The values in this table come from revPBE calculations in SIESTA and cover the band gap and ionisation energy of 10 films that contain oxygen. A relaxation with PBEsol precedes these calculations and supplies the crystal structures.

| crystal | crystal structure | film | band gap (eV) | ionisation energy (eV) |
|---|---|---|---|---|
| CdTiO3(10-11) | R-3 | 8.7 Å | 2.771 | 5.7 |
| Ga2O3(100) | C2/m | 17.9 Å | 2.323 | 6.9 |
| Y3AlO6(010) | Cm | 3.5 Å | 3.264 | 4.9 |
| La2MgTiO6(010) | P2_1/c | 5.6 Å | 3.384 | 5.0 |
| InHO2(100) | Pmn2_1 | 4.9 Å | 1.582 | 5.8 |
| Sc2O3(0001) | R-3c | 7.1 Å | 4.891 | 8.2 |
| Li2TiO3(010) | C2/c | 4.3 Å | 2.279 | 5.8 |
| HfTiO4(010) | P2_12_12 | 7.6 Å | 2.656 | 6.2 |
| Si5Se2O8(10-10) | – | 7 Å, Se at the surface | 1.326 | 5.9 |
| BaScIO2(100) | Cmcm | 6.0 Å | 2.551 | 5.6 |

The ionisation energy does not follow the band gap in any clear way here. Sc2O3(0001) has the largest band gap in the table, at 4.891 eV, and Si5Se2O8(10-10) the smallest, at 1.326 eV.